The following table summarises calculated distance to the site's neighbours, density of states near the Fermi level and change in volume per atom for 6 point defects in crystals that contain cobalt, obtained with PBEsol in the unnamed code.

```
crystal     crystal structure                      defect  mean distance to neighbours (Å)  DOS within 0.4 eV of the Fermi level (states/eV per atom)  change in volume (%)
TaCo3              Cu3Au type  Mn-doped, cell of 32 atoms                            2.548                                                      1.067                  0.36
Co5Cu                  Pmn2_1                       5% Fe                            2.470                                                      0.994                  0.32
VCo4Ni3Si4                 Pm                    12.5% Cu                            2.555                                                      0.788                  1.03
CoNi3Si8                 Cmmm                    6.25% As                            2.579                                                      0.250                  1.90
Co3IrRu                    Cm                    14.3% Cu                            2.547                                                      1.444                 −0.18
FeCo5                   P-6m2                    2.22% Ni                            2.448                                                      1.195                  0.08
```

The two ends of the range in distance to the site's neighbours are marked by CoNi3Si8 with 6.25% As, with 2.579 Å, and by FeCo5 with 2.22% Ni, with 2.448 Å. The distance to the site's neighbours and the change in volume per atom broadly rise together. Where the distance to the site's neighbours is larger, the change in volume per atom is usually larger too. A counterexample is provided by Co3IrRu with 14.3% Cu, whose distance to the site's neighbours of 2.547 Å is larger than the 2.470 Å of Co5Cu with 5% Fe, while its change in volume per atom of −0.18 % is smaller than that of Co5Cu with 5% Fe, which is 0.32 %.